Overview of minimum direct gaps in crystals of space group R-3

This table lists the minimum direct gaps of 16 crystals of space group R-3, as calculated with PBE in FLEUR MaX-R8.1. Relaxation of the structures had been done with PBEsol in advance. No calculation is involved in the mean atomic mass, which is taken from the formula.

| crystal | mean atomic mass (u) | minimum direct gap (eV) |
|---|---|---|
| InBiO3 | 74.36 | 1.662 |
| ScInBi2O6 | 67.37 | 2.902 |
| KTaO3 | 53.61 | 4.736 |
| In6MoO12 | 51.41 | 2.275 |
| AgNbO3 | 49.75 | 2.360 |
| SiSn3O8 | 42.68 | 1.418 |
| Li2NbBiO6 | 41.18 | 1.770 |
| LaMg2SbO6 | 40.53 | 3.795 |
| Li2TaNbO6 | 38.37 | 3.050 |
| MgSnO3 | 38.20 | 3.029 |
| NaNbO3 | 32.78 | 4.168 |
| MgGeO3 | 28.99 | 4.145 |
| ZnSiO3 | 28.29 | 4.205 |
| Sc2O3 | 27.58 | 4.191 |
| MgSiO3 | 20.08 | 6.234 |
| Li8SnO6 | 18.01 | 4.176 |

Minimum direct gap ranges from 1.418 eV for SiSn3O8 to 6.234 eV for MgSiO3. Minimum direct gap and mean atomic mass tend to move in opposite directions here: a higher mean atomic mass mostly comes with a smaller minimum direct gap. KTaO3 and MgSnO3 go against this tendency. The mean atomic mass of KTaO3 is higher (53.61 u against 38.20 u), but its minimum direct gap is larger (4.736 eV against 3.029 eV). A further exception is ScInBi2O6: its mean atomic mass of 67.37 u is higher than the 42.68 u of SiSn3O8, yet its minimum direct gap, 2.902 eV, is larger than that of SiSn3O8 (1.418 eV). The 3 crystals that contain bismuth have a mean minimum direct gap of 2.111 eV, the others one of 3.676 eV.